## The minimum direct gap, electron affinity and ionisation energy of films that contain lead

Using CP2K with LDA, the minimum direct gap, electron affinity and ionisation energy were computed for 8 films that contain lead. The table below summarises the results. The structures used here had previously been relaxed with PBEsol.

\begin{tabular}{lrrrrr}
\hline
crystal & crystal structure & film & minimum direct gap (eV) & electron affinity (eV) & ionisation energy (eV) \\
\hline
Pb5TeSeS3(11-20) & R3m & 6.4 Å & 0.7 & 4.2 & 4.764 \\
Pb2TeSe(110) & Pmc2\_1 & 9.6 Å & 0.4 & 4.4 & 4.766 \\
Pb5TeSe4(11-20) & R-3m & 8.7 Å & 1.0 & 4.1 & 4.980 \\
Pb5Te2S3(11-20) & R-3m & 4.3 Å & 1.4 & 3.6 & 5.039 \\
CdPbTe2(11-20) & R-3m & 4.4 Å & 1.3 & 4.2 & 5.112 \\
ZrTiPb2O6(010) & Amm2 & 4.0 Å & 1.3 & 4.1 & 5.309 \\
PbSO3(001) & Pnma & 13.5 Å & 3.4 & 3.0 & 6.269 \\
MgPbO3(11-20) & R3c & 5.4 Å & 0.7 & 6.4 & 7.030 \\
\hline
\end{tabular}

The largest minimum direct gap in the table was that of PbSO3(001) (3.4 eV), and the smallest was that of Pb2TeSe(110) (0.4 eV). Crystals with a larger electron affinity tended to have a smaller minimum direct gap. One exception was CdPbTe2(11-20), whose electron affinity of 4.2 eV was larger than the 4.1 eV of Pb5TeSe4(11-20), while its minimum direct gap, 1.3 eV, was larger than that of Pb5TeSe4(11-20), 1.0 eV. For the 3 crystals in the table that contain selenium, the minimum direct gap averaged 0.7 eV. The remaining crystals averaged 1.6 eV.